The table lists the ionisation energy and minimum direct gap of 6 films with (001) faces, calculated with LDA in GPAW. Structures relaxed previously with r2SCAN were used for these calculations.

```
crystal      crystal structure    film  ionisation energy (eV)  minimum direct gap (eV)
HfSnO4(001)             P2_1/c   5.3 Å                     7.1                    2.330
SiGeO4(001)            P-42_1m  16.7 Å                     6.6                    1.007
ZrGeO4(001)             I4_1/a  10.5 Å                     7.8                    3.694
CdCl2(001)                Pnnm   5.8 Å                     7.5                    2.403
AgCl(001)            rock salt  21.8 Å                     5.7                    2.018
Cs2Se(001)                Pnma  10.7 Å                     3.0                    1.566
```

The largest minimum direct gap in the table is found for ZrGeO4(001) (3.694 eV), the smallest for SiGeO4(001) (1.007 eV). A larger minimum direct gap mostly goes with a higher ionisation energy. The tendency does not hold for AgCl(001) compared with SiGeO4(001). With minimum direct gap values of 2.018 eV and 1.007 eV, their ionisation energies are 5.7 eV and 6.6 eV, so the ionisation energy of AgCl(001) is lower.